Band gap, surface energy and ionisation energy, computed for films with (100) faces that contain oxygen

We calculated band gap, surface energy and ionisation energy for 7 films with (100) faces that contain oxygen with PBEsol, using GPAW, and put the results in the table below.

| crystal | crystal structure | film | band gap (eV) | surface energy (J/m²) | ionisation energy (eV) |
|---|---|---|---|---|---|
| AlPO4(100) | I-4 | 7.6 Å | 3.8 | 1.092 | 8.46 |
| BaCaZr2O6(100) | Imm2 | 5.8 Å | 3.5 | 0.992 | 4.97 |
| ZrO2(100) | P4_2/nmc | 10.8 Å | 3.4 | 1.177 | 5.82 |
| CdSO4(100) | Pmn2_1 | 9.8 Å | 2.9 | 0.389 | 7.66 |
| AlInO3(100) | C2/m | 6.3 Å | 2.6 | 0.470 | 6.80 |
| MgAs2O6(100) | P4_2/mnm | 6.7 Å | 2.2 | 0.611 | 8.34 |
| In2O3(100) | Pbcn | 12.0 Å | 1.0 | 1.167 | 5.92 |

Of all the crystals listed, AlPO4(100) comes out with the largest band gap, 3.8 eV, while In2O3(100) has the smallest, 1.0 eV. Sorting by band gap doesn't put surface energy in any recognisable order here.